Computed values of surface energy and work function in films with (001) faces that contain sulfur

Below are surface energy and work function for 7 films with (001) faces that contain sulfur. Every value is a calculated result. The calculations used r2SCAN and were run in the unnamed code.

```
crystal,crystal structure,film,surface energy (J/m²),work function (eV)
CoMo2S4(001),C2/m,10.8 Å,2.09,5.251
RuS2(001),Pnnm,3.6 Å,1.08,5.483
CuAsS(001),Pnma,8.0 Å,1.07,5.024
Sn4S5(001),I4/m,8.3 Å,0.26,4.684
YbS(001),rock salt,11.3 Å,0.67,2.469
NbPS(001),Immm,18.0 Å,1.34,5.305
NiSbS(001),P2_13,5.9 Å,0.54,4.684
```

In this table, a larger work function tends to go with a higher surface energy. The tendency has exceptions. RuS2(001) and CoMo2S4(001) are an example of an exception. Although the work function of RuS2(001) is larger, at 5.483 eV against 5.251 eV, its surface energy is lower, at 1.08 J/m² against 2.09 J/m². For CoMo2S4(001) the work function is 5.251 eV, and for NbPS(001) it is 5.305 eV. These are close. The surface energy is 2.09 J/m² and 1.34 J/m², which is a clear difference. The surface energy ranges from 0.26 J/m² for Sn4S5(001) to 2.09 J/m² for CoMo2S4(001).